Lattice parameter a and maximum zone-centre phonon frequency without LO shift of crystals of space group R-3m

With PBEsol+D3 in SIESTA, the lattice parameter a and maximum zone-centre phonon frequency without LO shift were calculated for 12 crystals of space group R-3m. The table collects the results.

| crystal | a (Å) | max. phonon at Γ, no LO shift (cm⁻¹) |
|---|---|---|
| MgGeN2 | 2.97 | 672.68 |
| InCuO2 | 3.30 | 658.86 |
| MgZnO2 | 2.99 | 634.18 |
| LiInO2 | 3.17 | 488.47 |
| LiInS2 | 3.72 | 336.86 |
| P2Te2Se | 3.82 | 331.30 |
| NaAgF2 | 3.24 | 309.73 |
| SrMgSe2 | 4.11 | 264.26 |
| Ca2AsBr | 4.24 | 248.37 |
| Ca2AsCl | 4.21 | 247.62 |
| As2Te2Se | 3.98 | 221.19 |
| NaAgBr2 | 4.10 | 181.48 |

- As a tendency, maximum zone-centre phonon frequency without LO shift drops as lattice parameter a grows. Entries with a larger lattice parameter a generally show a lower maximum zone-centre phonon frequency without LO shift.
- Not every pair follows this. Ca2AsBr has a larger lattice parameter a than NaAgBr2, 4.24 Å against 4.10 Å, yet its maximum zone-centre phonon frequency without LO shift is higher: 248.37 cm⁻¹ against 181.48 cm⁻¹.
- The highest maximum zone-centre phonon frequency without LO shift in the table belongs to MgGeN2, at 672.68 cm⁻¹, and the lowest to NaAgBr2, at 181.48 cm⁻¹.
- For the crystals that contain oxygen, 3 in number, the mean maximum zone-centre phonon frequency without LO shift is 593.84 cm⁻¹. The rest come to 312.61 cm⁻¹.